**Band gaps in crystals that contain copper**

We calculated the band gaps of 8 crystals that contain copper. The method was HSE06. The program was VASP 6.6.1. The results are collected in the table below. All structures had been relaxed in advance. That relaxation used PBE+D3(BJ), a different method. The column with the mean atomic mass needs no calculation. You can get it from the formula alone.

| crystal | structure | band gap (eV) | mean atomic mass (u) |
|---|---|---|---|
| CuTe2Cl | P2_1/c | 1.2 | 89 |
| CuBiP2Se6 | P-31c | 1.6 | 81 |
| AlCuBr4 | Cmmm | 1.8 | 68 |
| CuAgBr2 | P-4m2 | 2.2 | 83 |
| Cu2WS4 | I-42m | 2.2 | 63 |
| Al2Cu2Bi2S3Cl8 | P6_3/m | 2.2 | 58 |
| CuBr | P4/nmm | 2.4 | 72 |
| KCuH2O2 | C2 | 4.1 | 23 |

There is a tendency in the table. Crystals with a larger band gap generally show a lower mean atomic mass. It holds for most crystals, but not necessarily for all. The trend has exceptions, and CuAgBr2 and AlCuBr4 are one example. CuAgBr2 has a larger band gap than AlCuBr4 (2.2 eV versus 1.8 eV). Still, the mean atomic mass of CuAgBr2 is higher (83 u versus 68 u). The band gap is largest for KCuH2O2. Its value is 4.1 eV. The band gap is smallest for CuTe2Cl. Its value is 1.2 eV.